Band gaps of crystals that contain arsenic

I calculated the band gaps of 8 crystals that contain arsenic with PBE, using FLEUR MaX-R8.1, and the values are collected in the table below. The atomic positions and cells were taken from a prior LDA relaxation. The mean atomic mass is not something I calculated. It follows directly from the formula.

```
crystal,structure,mean atomic mass (u),band gap (eV)
PtAs2,C2/c,115.0,0.41
Cu3AuAs2,P-4m2,89.6,0.00
AlCuPbAs2,Pmmm,89.5,0.00
PdAs2,C2/c,85.4,0.37
NbAs,I4_1md,83.9,0.00
Ga3AlAs4,Cm,67.0,0.81
GaAlAs2,Pmc2_1,61.6,1.14
Mn2As,P4/nmm,61.6,0.00
```

For the 3 crystals that contain aluminium I get a mean band gap of 0.65 eV, against 0.16 eV for all the others. I can't find any clear relation between mean atomic mass and band gap in this table.

Band gaps calculated with PBE are usually smaller than measured ones.